Below are volume per atom, minimum optical phonon frequency and birefringence of 15 crystals of three elements. The values come from PBE+D3(BJ) calculations run in VASP 6.6.1.

| crystal | structure | volume per atom (Å³) | min. optical phonon at Γ (cm⁻¹) | birefringence, extraordinary less ordinary index |
|---|---|---|---|---|
| Li2ICl | P4mm | 22.33 | 114.4 | 0.0613 |
| LiH2N | I-4 | 7.44 | 126.4 | 0.0161 |
| SrHBr | P4/nmm | 21.20 | 87.2 | 0.0098 |
| KNbCl6 | F-43m | 29.50 | -27.1 | 0.0000 |
| RbZnF3 | cubic perovskite | 14.39 | 116.7 | 0.0000 |
| RbCdF3 | cubic perovskite | 17.87 | 62.3 | 0.0000 |
| LiH2N | P4_2/ncm | 6.96 | 137.1 | -0.0453 |
| MgGeO3 | P4mm | 11.40 | -64.4 | -0.0599 |
| YScO3 | P3m1 | 12.29 | 155.4 | -0.0691 |
| ZrTe2O8 | P-3m1 | 17.23 | -45.6 | -0.1002 |
| LuIO | P4/nmm | 22.10 | 52.8 | -0.2139 |
| AlBiO3 | P4mm | 11.81 | 38.1 | -0.3420 |
| YTeCl | P6_3mc | 30.27 | 35.4 | -0.3690 |
| ZrNCl | R-3m | 17.18 | 123.4 | -0.4608 |
| SiGeN2 | R3m | 13.16 | 144.3 | -0.8106 |

No clear link between volume per atom and birefringence appears in these data. The volume per atom of ZrTe2O8 and ZrNCl is almost equal, 17.23 Å³ and 17.18 Å³. Their birefringence differs clearly: -0.1002 against -0.4608. Read a negative number in the phonon table as an imaginary frequency. A mode of this kind shows that the structure is not stable in this arrangement.